Effective hole mass and formation energy in a set of crystals that contain selenium

For 15 crystals that contain selenium, the table gives the effective hole mass and formation energy. These values come from calculations with PBE+D3, carried out in CP2K.

| crystal | structure | hole mass (mₑ) | formation energy (eV/atom) |
|---|---|---|---|
| Zn3CdSeS3 | Amm2 | 0.34 | -0.8021 |
| SrLi4Se2I2 | P4/mmm | 0.65 | -1.4594 |
| Na7LiSe4 | P-43m | 0.72 | -1.0745 |
| GaSe | P-6m2 | 0.21 | -0.6304 |
| Ga4TeSe3 | P3m1 | 0.18 | -0.5239 |
| Zn2SeS | P3m1 | 0.34 | -0.8066 |
| Na2Li2SeS3 | P3m1 | 1.18 | -0.9533 |
| In2SeS | R3m | 0.20 | -0.5931 |
| Na3Li5Se4 | P-43m | 0.67 | -1.1618 |
| NaTlSb2Se4 | C2/m | 0.21 | -0.5462 |
| InBiSe3 | P2_1/m | 0.36 | -0.4598 |
| Bi3SbTe3Se3 | Cm | 0.15 | -0.2677 |
| SrSbSe3 | R-3 | 1.36 | -0.7862 |
| Zn4In2CuAgSe8 | Amm2 | 0.13 | -0.5924 |
| LiGaSe2 | P-3m1 | 0.41 | -0.8154 |

There is an inverse tendency here: a higher formation energy usually comes with a smaller effective hole mass. One exception is InBiSe3 compared with In2SeS. Although the formation energy of InBiSe3 is higher, at -0.4598 eV/atom against -0.5931 eV/atom, its effective hole mass of 0.36 mₑ is larger than the 0.20 mₑ of In2SeS. Grouping by whether they contain lithium, we find a mean effective hole mass of 0.73 mₑ for the 5 that do and 0.35 mₑ for those that do not.